**Calculated surface energy and electron affinity of films with (001) faces**

In the table below, 11 films with (001) faces are listed together with their surface energy and electron affinity, which were calculated with r2SCAN using VASP 6.6.1.

```
crystal       crystal structure    film  surface energy (J/m²)  electron affinity (eV)
BaSe(001)             rock salt  10.0 Å                    0.3                     2.0
CaCl2(001)                 Pnnm   4.1 Å                    0.3                     2.0
Sr2PdO3(001)               Immm  19.1 Å                    0.7                     2.4
MgS(001)              rock salt   7.8 Å                    0.5                     2.4
LiNbO3(001)                C2/c  14.7 Å                    2.3                     3.3
PbSe(001)             rock salt  18.5 Å                    0.2                     3.4
SnSe(001)             rock salt   9.0 Å                    0.3                     3.7
Hf2N2O(001)                C2/c   7.2 Å                    1.5                     3.9
MgNb2S4(001)               Pnnm   5.0 Å                    1.4                     4.6
NaMoF6(001)               Fm-3m   8.3 Å                    0.0                     5.6
AgO(001)                 P2_1/c  10.7 Å                    1.0                     5.8
```

Within this table, the surface energy gives no clear indication of the electron affinity.